## Maximum shift of a host atom and outward shift of the neighbours of nitrogen vacancies from calculation

We calculated the maximum shift of a host atom and outward shift of the neighbours of 9 nitrogen vacancies with PET-OMat-S in UPET 0.3.1. The results are collected in the table.

```
crystal     crystal structure                                               defect  max. shift of a host atom (Å)  mean outward shift of neighbours (Å)
ZrHf2CN2                 P3m1           N vacancy (next to 6 Hf), cell of 23 atoms                          0.047                                  0.04
ZrN                 rock salt                          N vacancy, cell of 31 atoms                          0.058                                  0.06
Hf2CN                    R-3m                          N vacancy, cell of 27 atoms                          0.062                                  0.06
Ti3Al2MoN2               P3m1  N vacancy (next to 3 Mo and 3 Ti), cell of 31 atoms                          0.065                                 −0.01
HfTi2CN2                 Imm2            N vacancy (site 1 of 2), cell of 29 atoms                          0.088                                  0.07
TiN                 NiAs type                          N vacancy, cell of 35 atoms                          0.112                                  0.05
Hf3Sn3N8                 R-3m  N vacancy (next to 3 Hf and 1 Sn), cell of 27 atoms                          0.204                                  0.00
AlGaIn2N4                  Pm            N vacancy (site 3 of 4), cell of 31 atoms                          0.236                                 −0.01
Al3AsPN                  Imm2                          N vacancy, cell of 29 atoms                          0.313                                  0.18
```

The maximum shift of a host atom does not follow the outward shift of the neighbours in any clear way here.